Below you will find 11 selenium vacancies with their defect formation energy and gap between filled and empty levels, all of them computed with PBE+D3(BJ) in VASP 6.6.1.

```
crystal       crystal structure                                                                                defect  defect formation energy (eV)  gap between filled and empty levels (eV)
Ga3InSe2S2                 P3m1                                           Se vacancy (next to 3 In), cell of 31 atoms                          1.46                                       0.7
Ga3InTeSe3                 P3m1  Se vacancy (site 2 of 3), −2.4% biaxial strain in the (0001) plane, cell of 31 atoms                          1.77                                       0.3
In6Se5S                      Cm                                            Se vacancy (site 3 of 5), cell of 35 atoms                          2.19                                       0.5
Mo2SeS3                   P-3m1                                                          Se vacancy, cell of 35 atoms                          2.65                                       0.2
W2MoSe2S4                    Cm                                   Se vacancy (next to 1 Mo and 2 W), cell of 26 atoms                          2.83                                       0.5
W3MoSe4S4                    Pm                                            Se vacancy (site 1 of 4), cell of 23 atoms                          2.93                                       0.1
Ga5In3Te3Se5               P3m1                                            Se vacancy (site 1 of 5), cell of 47 atoms                          3.02                                       0.0
Ga4Te2SeS                  P3m1                                            Se vacancy (site 1 of 2), cell of 47 atoms                          3.08                                       0.1
Mo4TeSe7                     Pm                                            Se vacancy (site 5 of 7), cell of 23 atoms                          3.26                                       0.2
W2Mo2TeSe7                   Pm                                            Se vacancy (site 7 of 7), cell of 23 atoms                          3.28                                       0.2
Hf2Se3S                    P3m1                                            Se vacancy (site 1 of 6), cell of 35 atoms                          3.53                                       0.0
```

On the whole, the defect formation energy tends to be lower where the gap between filled and empty levels is larger. This does not hold for the Se vacancy in W2Mo2TeSe7 and the Se vacancy in Ga5In3Te3Se5. Although the Se vacancy in W2Mo2TeSe7 has a larger gap between filled and empty levels, 0.2 eV against 0.0 eV, its defect formation energy of 3.28 eV is higher than the 3.02 eV of the Se vacancy in Ga5In3Te3Se5. The lowest defect formation energy belongs to the Se vacancy in Ga3InSe2S2, at 1.46 eV. The highest belongs to the Se vacancy in Hf2Se3S, at 3.53 eV. The 4 crystals that contain indium have a mean defect formation energy of 2.11 eV, the others one of 3.08 eV.